This page collects 7 crystals of space group Cmme that contain oxygen together with their minimum direct gaps, which we calculated with PBEsol using VASP 6.6.1. The mean atomic mass is included for reference and is fixed by the formula, not by any calculation.

```
crystal,minimum direct gap (eV),mean atomic mass (u)
CuAuO,0.19,92.17
CuAgO,0.30,62.47
AgAuO,0.54,106.95
LiAuO,1.39,73.30
NaAuO,1.68,78.65
Y3TaO7,2.12,50.88
Na4TiP2O9,2.94,21.61
```

Crystals with a larger minimum direct gap mostly have a lower mean atomic mass, although the trend is not strict. NaAuO and CuAgO break the pattern: NaAuO has the larger minimum direct gap of the two (1.68 eV versus 0.30 eV), and still its mean atomic mass (78.65 u) is higher than that of CuAgO (62.47 u). The minimum direct gap ranges from 0.19 eV for CuAuO up to 2.94 eV for Na4TiP2O9.